## Computed minimum direct gaps for crystals of space group P4mm

I've put the minimum direct gaps of 10 crystals of space group P4mm into the table below. The figures come from MS2 calculations run in GPAW. These calculations start from structures relaxed earlier with rev-vdW-DF2. The mean atomic mass follows from the formula alone and needs no calculation of this kind.

```
crystal   minimum direct gap (eV)  mean atomic mass (u)
HfPbO3                      2.628                 86.74
PbZrO3                      2.627                 69.28
PbTiO3                      2.503                 60.61
SnPbO3                      2.458                 74.78
ZnGeO2                      2.280                 42.50
ZnSnO2                      1.876                 54.02
GeSnO2                      1.838                 55.83
CdSn3O4                     1.260                 66.57
Mn4Te3Se                    1.012                 85.19
Zn4Te3Se                    0.644                 90.41
```

The minimum direct gap is largest for HfPbO3, at 2.628 eV, and smallest for Zn4Te3Se, at 0.644 eV. The minimum direct gap and the mean atomic mass seem to vary quite independently of each other in these crystals. The mean minimum direct gap is 2.554 eV for the 4 crystals that contain lead and 1.485 eV for all the others.